The table lists ionisation energy and band gap for 15 films with (110) faces. We compute every value with SCAN, running VASP 6.6.1. Before these calculations, we relax the crystal structures with a different method, r2SCAN.

| crystal | crystal structure | film | ionisation energy (eV) | band gap (eV) |
|---|---|---|---|---|
| YN(110) | rock salt | 10.3 Å | 3.0 | 0.92 |
| BaSe(110) | rock salt | 11.6 Å | 3.9 | 1.88 |
| AlSb(110) | zinc blende | 13.2 Å | 5.0 | 0.89 |
| ZnSnAs2(110) | I-42d | 8.3 Å | 5.1 | 0.59 |
| CdSnAs2(110) | I-42d | 8.6 Å | 5.1 | 0.78 |
| SiC(110) | zinc blende | 6.2 Å, H-capped | 5.3 | 2.85 |
| HgSe(110) | zinc blende | 13.0 Å | 5.5 | 0.40 |
| TlI(110) | CsCl type | 14.9 Å | 5.8 | 2.06 |
| InAgSe2(110) | I-42d | 10.7 Å | 5.9 | 1.27 |
| CdS(110) | zinc blende | 6.2 Å | 6.1 | 2.11 |
| AgGaS2(110) | I-42d | 8.2 Å | 6.2 | 2.09 |
| TiO2(110) | rutile | 9.8 Å | 7.7 | 1.71 |
| ScAsO4(110) | I4_1/amd | 9.5 Å | 8.2 | 3.97 |
| SiO2(110) | rutile | 14.8 Å | 8.3 | 4.65 |
| GeO2(110) | I-42d | 9.0 Å | 8.5 | 2.80 |

Ionisation energy and band gap tend to move together here: a higher ionisation energy usually comes with a larger band gap. Compare TiO2(110) with SiC(110). With 7.7 eV against 5.3 eV, TiO2(110) has the higher ionisation energy, yet its band gap of 1.71 eV comes out smaller than the 2.85 eV we find for SiC(110). Now look at HgSe(110) and BaSe(110), which give another exception. The ionisation energy of HgSe(110) is higher (5.5 eV versus 3.9 eV), but its band gap comes out smaller than that of BaSe(110) (0.40 eV versus 1.88 eV).